The table below lists the isotopically pure lattice thermal conductivity at 300 K and elastic constant C44 of 8 crystals of space group P3m1, as calculated with PBEsol in VASP 6.6.1.

\begin{tabular}{lrr}
\hline
crystal & lattice thermal conductivity at 300 K, single isotopes (W/(m K)) & C44 (GPa) \\
\hline
Ga2InN3 & 77 & 66 \\
Si11Ge & 62 & 47 \\
Al2BSbP2 & 55 & 43 \\
GaAlP2 & 50 & 38 \\
AlInAsP & 30 & 27 \\
CaMg2AsP & 5 & 45 \\
BeHgS2 & 3 & 29 \\
MgHgSe2 & 2 & 12 \\
\hline
\end{tabular}

The elastic constant C44 ranges from 12 GPa for MgHgSe2 to 66 GPa for Ga2InN3. For most pairs of crystals in the table, the one with the higher isotopically pure lattice thermal conductivity at 300 K also has the higher elastic constant C44. The tendency does not hold for GaAlP2 and CaMg2AsP. With an isotopically pure lattice thermal conductivity at 300 K of 50 W/(m K), GaAlP2 exceeds CaMg2AsP (5 W/(m K)) in this respect, but its elastic constant C44 of 38 GPa is lower than that of CaMg2AsP, which is 45 GPa.